We report the band gaps of 8 crystals of space group I4mm. The values were obtained from r2SCAN calculations in VASP. The crystal structures had been relaxed beforehand with a different method, PBEsol. The calculations do not provide the mean atomic mass. It is obtained from the formula of each crystal.

| crystal | band gap (eV) | mean atomic mass (u) |
|---|---|---|
| EuIn2SiGe | 0.000 | 96 |
| HgSnPb3S5 | 0.000 | 110 |
| CoNiIrSi6 | 0.000 | 53 |
| Ta3W4 | 0.000 | 183 |
| Y2Sc4AlN7 | 0.214 | 34 |
| Y2Sc4GaN7 | 0.584 | 38 |
| Li2TaNbO6 | 2.399 | 38 |
| LaYMgO4 | 3.264 | 45 |

In most cases, the crystals with the higher mean atomic mass have the smaller band gap. LaYMgO4 and Y2Sc4AlN7 run against this tendency. LaYMgO4 has the higher mean atomic mass of the two (45 u against 34 u), yet its band gap is larger (3.264 eV against 0.214 eV).